Calculated density of states near the Fermi level and work function of films that contain titanium

Using r2SCAN as implemented in the unnamed plane-wave code, the density of states near the Fermi level and work function of 7 films that contain titanium were calculated. The results are shown below. The calculations start from structures that had been relaxed beforehand with PBE.

```json
[
  {"crystal": "HfTiSi2(110)", "crystal structure": "P2_1/m", "film": "15.1 Å", "DOS within 0.2 eV of the Fermi level (states/eV per atom)": 0.5, "work function (eV)": 3.3},
  {"crystal": "TiAl5Co(001)", "crystal structure": "–", "film": "13 Å, Ti at the surface", "DOS within 0.2 eV of the Fermi level (states/eV per atom)": 0.5, "work function (eV)": 3.4},
  {"crystal": "Ti2SeS(100)", "crystal structure": "Imm2", "film": "10.0 Å", "DOS within 0.2 eV of the Fermi level (states/eV per atom)": 0.5, "work function (eV)": 3.7},
  {"crystal": "TiCoSi(10-10)", "crystal structure": "P-62m", "film": "15.6 Å", "DOS within 0.2 eV of the Fermi level (states/eV per atom)": 0.8, "work function (eV)": 4.0},
  {"crystal": "TiAl(110)", "crystal structure": "–", "film": "8 Å, Al at the surface", "DOS within 0.2 eV of the Fermi level (states/eV per atom)": 1.0, "work function (eV)": 4.1},
  {"crystal": "Ti3CoPd2Ge3(110)", "crystal structure": "Amm2", "film": "3.5 Å", "DOS within 0.2 eV of the Fermi level (states/eV per atom)": 0.8, "work function (eV)": 4.2},
  {"crystal": "TiAl2(010)", "crystal structure": "Cmmm", "film": "18.2 Å", "DOS within 0.2 eV of the Fermi level (states/eV per atom)": 0.4, "work function (eV)": 4.3}
]
```

TiAl2(010) shows the largest work function in the table (4.3 eV), while the smallest belongs to HfTiSi2(110) (3.3 eV). The work function does not follow the density of states near the Fermi level in any clear way here.